**Calculated work function and density of states near the Fermi level for films that contain palladium**

The table below lists the work function and density of states near the Fermi level of 10 films that contain palladium, all calculated with HSE06 in the unnamed code. The crystal structures were relaxed beforehand with r2SCAN.

| crystal | crystal structure | film | work function (eV) | DOS within 0.2 eV of the Fermi level (states/eV per atom) |
|---|---|---|---|---|
| PdPt2(110) | I4/mmm | 7.8 Å | 5.456 | 0.92 |
| TaPd8(100) | I4/mmm | 8.2 Å | 4.689 | 0.55 |
| NiPdSn4(101) | P4/mmm | 7.3 Å | 4.471 | 0.37 |
| ScPd7As2(100) | I4/mmm | 8.0 Å | 4.468 | 0.31 |
| Cu4Pd(010) | I4/m | 7.3 Å | 4.419 | 0.21 |
| V4Pd5(001) | I4/mmm | 3.7 Å | 4.361 | 0.82 |
| Ta8Pd(100) | I4/mmm | 9.6 Å | 3.729 | 0.69 |
| SrPdP(11-20) | P6_3/mmc | 10.2 Å | 3.685 | 0.54 |
| BaPdSiGe2(100) | I4mm | 9.0 Å | 3.648 | 0.35 |
| Ti2Pd(101) | I4/mmm | 14.7 Å | 3.167 | 0.63 |

In this set, the density of states near the Fermi level does not follow the work function in any recognisable way. Cu4Pd(010) and V4Pd5(001) have nearly the same work function, 4.419 eV and 4.361 eV, yet their densities of states near the Fermi level differ clearly: 0.21 states/eV per atom against 0.82 states/eV per atom.